## Calculated change in volume per atom and maximum atomic spin moment for point defects in crystals that contain iron

With PBE in the unnamed plane-wave code, we calculate the change in volume per atom and maximum atomic spin moment of 9 point defects in crystals that contain iron and list them below.

\begin{tabular}{lrrrr}
\hline
crystal & crystal structure & defect & change in volume (\%) & max. spin moment of an atom (μB) \\
\hline
FePt3 & P4/mmm & Au-doped, cell of 32 atoms & 0.5 & 3.3 \\
Fe & I4/mmm & Pt-doped, cell of 32 atoms & 1.7 & 1.8 \\
ScFe2BiO6 & R3 & Ti-doped, cell of 40 atoms & 0.3 & 3.7 \\
TaFe2 & P6\_3/mmc & Mn-doped, cell of 36 atoms & -0.4 & 3.1 \\
FeNi5O6 & C2/m & Cu-doped, cell of 24 atoms & 0.2 & 3.6 \\
Fe5Co2 & Fmmm & 25\% Pt, +1.2\% biaxial strain in the (001) plane & 1.9 & 2.7 \\
Fe2Ni3 & R-3m & 8.33\% Mn & 0.9 & 3.2 \\
FePd & R-3m & 12.5\% Ag & 1.0 & 3.0 \\
Fe2Co3Ni3 & Pmmm & 8.33\% Mn & 0.7 & 2.9 \\
\hline
\end{tabular}

On the whole, the crystals with the larger change in volume per atom have the smaller maximum atomic spin moment. Au-doped FePt3 and Mn-doped TaFe2 break the tendency. The change in volume per atom is larger for Au-doped FePt3 (0.5 %, against -0.4 %), while the maximum atomic spin moment is larger for Au-doped FePt3 (3.3 μB, against 3.1 μB). Ti-doped ScFe2BiO6 has the largest maximum atomic spin moment in the table, 3.7 μB, and Pt-doped Fe has the smallest maximum atomic spin moment, 1.8 μB.